Formation energy, band gap and volume per atom, calculated with PBE in GPAW 26.7.0, for 9 crystals of 5 elements. Values are below. The mean atomic mass column comes from the formula, not from the calculations.

| crystal | structure | formation energy (eV/atom) | band gap (eV) | mean atomic mass (u) | volume per atom (Å³) |
|---|---|---|---|---|---|
| ZnCd2HgSe3S | Pm | -0.550 | 0.230 | 95.0 | 27.275 |
| CsRbSnBr4Cl2 | I-4m2 | -1.413 | 1.569 | 80.8 | 36.501 |
| ScHfV2Al4Sb4 | C222 | -0.161 | 0.000 | 76.7 | 19.152 |
| Ag2As2TeSe2S3 | Cm | 0.007 | 0.000 | 74.7 | 28.448 |
| Na3Sc3Ag6AsP5 | P3 | -0.554 | 0.000 | 60.0 | 18.704 |
| TiWMoSnS8 | P-1 | -0.671 | 0.000 | 58.6 | 21.028 |
| BaSrTiSnO6 | Pmmm | -2.623 | 2.417 | 48.8 | 13.412 |
| BaSrTiRuO6 | P4mm | -2.426 | 0.000 | 47.0 | 12.649 |
| RbK2Cr2AgO8 | P-3m1 | -1.782 | 2.303 | 36.0 | 17.186 |

Largest value of volume per atom is for CsRbSnBr4Cl2 (36.501 Å³). Smallest is for BaSrTiRuO6 (12.649 Å³). Where the volume per atom is larger, the mean atomic mass is mostly higher as well. CsRbSnBr4Cl2 and ZnCd2HgSe3S go against this. Volume per atom: 36.501 Å³ for CsRbSnBr4Cl2, 27.275 Å³ for ZnCd2HgSe3S. Mean atomic mass: 80.8 u for CsRbSnBr4Cl2, 95.0 u for ZnCd2HgSe3S. So CsRbSnBr4Cl2 has the larger volume per atom but the lower mean atomic mass. 3 crystals contain oxygen. Their mean volume per atom is 14.416 Å³. The others average 25.185 Å³. PBE usually gives band gaps smaller than measured.